## Change in volume per atom and distance to the site's neighbours in point defects in crystals that contain bismuth

Calculations with r2SCAN+rVV10 in VASP give the change in volume per atom and distance to the site's neighbours of the 8 point defects in crystals that contain bismuth shown in the table.

| crystal | crystal structure | defect | change in volume (%) | mean distance to neighbours (Å) |
|---|---|---|---|---|
| Pb2Bi2Te5 | P-3m1 | 12.5% Ga | -0.7 | 2.614 |
| GeBi2Te4 | R3m | 6.25% As | -2.6 | 3.074 |
| Bi2TeO2 | I4/mmm | 25% Sb | -1.3 | 2.140 |
| BiSb3Se6 | R3m | Cd-doped, cell of 30 atoms | -1.7 | 2.876 |
| BiI | C2/m | 25% Te | -4.3 | 2.954 |
| GeBiSbTe4 | R3m | P-doped, cell of 28 atoms | -3.0 | 2.714 |
| Ge2BiSbTe5 | R3m | 5% As | -1.9 | 2.579 |
| Bi | R-3m | 6.25% Pb | -0.8 | 3.100 |

Among these crystals the distance to the site's neighbours is largest for Bi with 6.25% Pb (3.100 Å) and smallest for Bi2TeO2 with 25% Sb (2.140 Å). The distance to the site's neighbours of these crystals shows no clear dependence on their change in volume per atom.